## Table of electron affinity, ionisation energy and minimum direct gap: films with (101) faces

Listed below are 9 films with (101) faces together with their electron affinity, ionisation energy and minimum direct gap. The values come from HSEsol calculations performed in VASP. All calculations start from structures relaxed with PBEsol.

| crystal | crystal structure | film | electron affinity (eV) | ionisation energy (eV) | minimum direct gap (eV) |
|---|---|---|---|---|---|
| InTe(101) | I4/mcm | 8.1 Å | 4.0 | 4.6 | 0.968 |
| Cs2RbIn3Te6(101) | – | 8 Å, Cs at the surface | 2.9 | 5.0 | 2.253 |
| RbInTe2(101) | – | 8 Å, Rb at the surface | 3.1 | 5.2 | 2.226 |
| BiSbTeO2(101) | – | 8 Å, Sb at the surface | 3.8 | 5.2 | 1.611 |
| RbK2In3Te6(101) | – | 8 Å, K at the surface | 3.2 | 5.3 | 2.197 |
| RbIn3Au2Te6(101) | – | 8 Å, Au at the surface | 3.9 | 5.8 | 2.031 |
| Sc2BiBrO4(101) | P4/mmm | 7.2 Å | 2.2 | 6.1 | 4.233 |
| Sc2BiSeBrO3(101) | – | 7 Å, Se at the surface | 3.4 | 6.9 | 3.877 |
| Sc2BiSBrO3(101) | – | 7 Å, S at the surface | 3.3 | 7.2 | 4.162 |

Among the crystals listed, InTe(101) has the largest electron affinity, at 4.0 eV, while Sc2BiBrO4(101) has the smallest, at 2.2 eV. Crystals with a larger minimum direct gap tend to have a smaller electron affinity, although the trend is not without exceptions. Sc2BiSeBrO3(101) and RbInTe2(101) run counter to this tendency. Sc2BiSeBrO3(101) has the larger minimum direct gap of the two, 3.877 eV against 2.226 eV, but a larger electron affinity, 3.4 eV against 3.1 eV.